Density, effective hole mass and formation energy of crystals that contain oxygen

The table covers 9 crystals that contain oxygen. Their density, effective hole mass and formation energy were not measured but calculated, using LDA as implemented in the unnamed code. These calculations did not show whether all of these crystals can be made, and some of them exist only on paper.

\begin{tabular}{lrrrr}
\hline
crystal & structure & density (g/cm³) & hole mass (mₑ) & formation energy (eV/atom) \\
\hline
SiGeSn2O8 & Immm & 6.4 & 1.30 & -2.19 \\
ZrTi3O8 & Cmmm & 4.7 & 2.43 & -3.46 \\
LuYAl2O6 & I-42m & 7.2 & 1.01 & -3.65 \\
SrSc2ZrO6 & R32 & 5.0 & 0.84 & -3.59 \\
HfTi2Pb3O9 & Cm & 9.2 & 0.50 & -2.68 \\
LaLuNb2O8 & C2 & 7.1 & 1.78 & -3.46 \\
LuScAl2O6 & I-42m & 6.6 & 1.11 & -3.55 \\
Zr3HfO8 & P4/mmm & 7.6 & 0.75 & -3.80 \\
YInCdO4 & R3m & 6.2 & 1.84 & -2.24 \\
\hline
\end{tabular}

A higher density tended to go with a smaller effective hole mass in this table. LaLuNb2O8 and SrSc2ZrO6 did not fit this. The density of LaLuNb2O8 was higher (7.1 g/cm³ against 5.0 g/cm³), but its effective hole mass, 1.78 mₑ, was larger than the 0.84 mₑ of SrSc2ZrO6.